This table covers 12 crystals that contain titanium. The columns give mean nearest-neighbour distance, Fermi velocity and density of states near the Fermi level, calculated with PBE using Quantum ESPRESSO.

| crystal | mean nearest-neighbour distance (Å) | mean Fermi velocity (×10⁵ m/s) | DOS within 0.2 eV of the Fermi level (states/eV per atom) |
|---|---|---|---|
| TiMoC (P3m1) | 2.119 | 2.0 | 0.62 |
| TiAl2Co (R-3m) | 2.574 | 2.4 | 1.13 |
| TiNbAlRu (F-43m) | 2.743 | 2.4 | 1.36 |
| TiAu (CsCl type) | 2.824 | 2.5 | 1.81 |
| TiGaCoNi (P4mm) | 2.540 | 2.6 | 0.73 |
| TiZn2Pd (Heusler) | 2.674 | 3.1 | 0.53 |
| TiAl2Cu (Imm2) | 2.658 | 3.3 | 0.88 |
| TiIn (P4/mmm) | 3.005 | 3.6 | 0.83 |
| TiCuRuW (P4mm) | 2.605 | 3.6 | 0.48 |
| TiW2 (Fmmm) | 2.739 | 4.5 | 1.00 |
| TiWC2 (P-6m2) | 2.083 | 6.0 | 0.37 |
| TiPbAsN (P3m1) | 2.327 | 6.9 | 0.45 |

The density of states near the Fermi level and the mean nearest-neighbour distance tend to rise together. TiAl2Co and TiZn2Pd go against the tendency. The density of states near the Fermi level is higher for TiAl2Co, at 1.13 states/eV per atom against 0.53 states/eV per atom. Its mean nearest-neighbour distance is still smaller, at 2.574 Å against 2.674 Å. A further exception is TiMoC compared with TiCuRuW. The density of states near the Fermi level of TiMoC is higher: 0.62 states/eV per atom versus 0.48 states/eV per atom. Its mean nearest-neighbour distance is still smaller: 2.119 Å versus 2.605 Å. The largest mean nearest-neighbour distance belongs to TiIn. The smallest belongs to TiWC2.